# Computed Fermi velocity and density of states near the Fermi level, crystals of space group I-4m2

Calculated values of Fermi velocity and density of states near the Fermi level follow for 10 crystals of space group I-4m2. Method: PBEsol. Program: GPAW. The structures had been relaxed beforehand with PBE. Mean atomic mass is taken from the formula rather than calculated.

<table>
<tr><th>crystal</th><th>mean atomic mass (u)</th><th>mean Fermi velocity (×10⁵ m/s)</th><th>DOS within 0.2 eV of the Fermi level (states/eV per atom)</th></tr>
<tr><td>FeCoNi2</td><td>58.0</td><td>2.499</td><td>1.1</td></tr>
<tr><td>FeCoPd2</td><td>81.9</td><td>2.613</td><td>1.1</td></tr>
<tr><td>FeCoPt2</td><td>126.2</td><td>2.813</td><td>0.9</td></tr>
<tr><td>AlNiCu</td><td>49.7</td><td>6.915</td><td>0.6</td></tr>
<tr><td>GePb</td><td>139.9</td><td>11.267</td><td>0.5</td></tr>
<tr><td>AlNiAu</td><td>94.2</td><td>6.330</td><td>0.6</td></tr>
<tr><td>SiPb</td><td>117.6</td><td>11.554</td><td>0.5</td></tr>
<tr><td>MnFePt2</td><td>125.2</td><td>3.121</td><td>0.7</td></tr>
<tr><td>SnBi</td><td>163.8</td><td>10.526</td><td>0.5</td></tr>
<tr><td>GaPb</td><td>138.5</td><td>10.171</td><td>0.6</td></tr>
</table>

Crystals with a higher density of states near the Fermi level mostly have a lower Fermi velocity. Among the crystals, the 4 that contain iron average 2.761 ×10⁵ m/s in Fermi velocity. The others average 9.460 ×10⁵ m/s. At the top of the range in Fermi velocity stands SiPb, with 11.554 ×10⁵ m/s. At the bottom stands FeCoNi2, with 2.499 ×10⁵ m/s. The Fermi velocity increases step by step in FeCoNi2 2.499 ×10⁵ m/s, FeCoPd2 2.613 ×10⁵ m/s, FeCoPt2 2.813 ×10⁵ m/s, a series in which one element descends one group.